Below are mean nearest-neighbour distance and density of 12 crystals of space group Cmcm. None of the values is measured. They were computed in VASP with PBEsol. Unlike the other columns, the mean atomic mass is taken from the formula.

| crystal | mean nearest-neighbour distance (Å) | density (g/cm³) | mean atomic mass (u) |
|---|---|---|---|
| Hf2Ag | 2.958 | 13.20 | 155 |
| Cu3Ag3Pt | 2.616 | 11.88 | 101 |
| Y3ReB7 | 2.074 | 6.87 | 48 |
| NbSi | 2.494 | 6.65 | 60 |
| Sn2PbSeS2 | 2.875 | 6.45 | 98 |
| Sc3Co2Ge3 | 2.495 | 6.12 | 59 |
| BaZnSO | 2.271 | 5.51 | 63 |
| MgAgPO4 | 1.722 | 4.86 | 32 |
| VZnO3 | 1.816 | 3.93 | 33 |
| MgMoO4 | 1.813 | 3.90 | 31 |
| SrSi | 2.845 | 3.58 | 58 |
| ZrH4 | 1.939 | 3.23 | 19 |

The mean nearest-neighbour distance spans from 1.722 Å for MgAgPO4 to 2.958 Å for Hf2Ag. The mean atomic mass and the mean nearest-neighbour distance tend to rise together. Crystals with a higher mean atomic mass mostly have a larger mean nearest-neighbour distance. BaZnSO and SrSi form an exception. BaZnSO has a higher mean atomic mass (63 u against 58 u). Its mean nearest-neighbour distance is smaller all the same (2.271 Å against 2.845 Å). Another departure involves MgAgPO4 and ZrH4. With 32 u, MgAgPO4 exceeds the 19 u of ZrH4 in mean atomic mass. The mean nearest-neighbour distance of MgAgPO4 still does not follow. At 1.722 Å, it is smaller than the 1.939 Å of ZrH4.